### Calculated maximum atomic spin moments of crystals of space group Imma

Calculations with PBEsol in VASP 6.6.1 provided the maximum atomic spin moments of 10 crystals of space group Imma, which are summarized in the table below. The geometries were taken from an earlier relaxation with PBE. The mean atomic mass listed in the table is not a calculated result. It follows directly from the chemical formula.

```
crystal   max. spin moment of an atom (μB)  mean atomic mass (u)
ReSnS4                                0.00                  72.2
ZnCoNiO4                              0.81                  35.3
VO2                                   1.03                  27.6
LaCoO3                                1.21                  49.2
ZnFeNiO4                              1.38                  34.8
Co2RuO4                               2.29                  40.4
Co2PtO4                               2.43                  53.8
FeCo                                  2.57                  57.4
VCrSe4                                2.65                  69.8
ScInFeS4                              3.27                  49.1
```

No clear connection between the maximum atomic spin moment and the mean atomic mass can be seen in these data. The maximum atomic spin moment ranges from 0.00 μB for ReSnS4 to 3.27 μB for ScInFeS4. Averaged over the 3 crystals that contain iron, the maximum atomic spin moment is 2.41 μB. For the remaining crystals the average is 1.49 μB. The results here do not indicate whether every crystal listed can be made. Several may exist only on paper.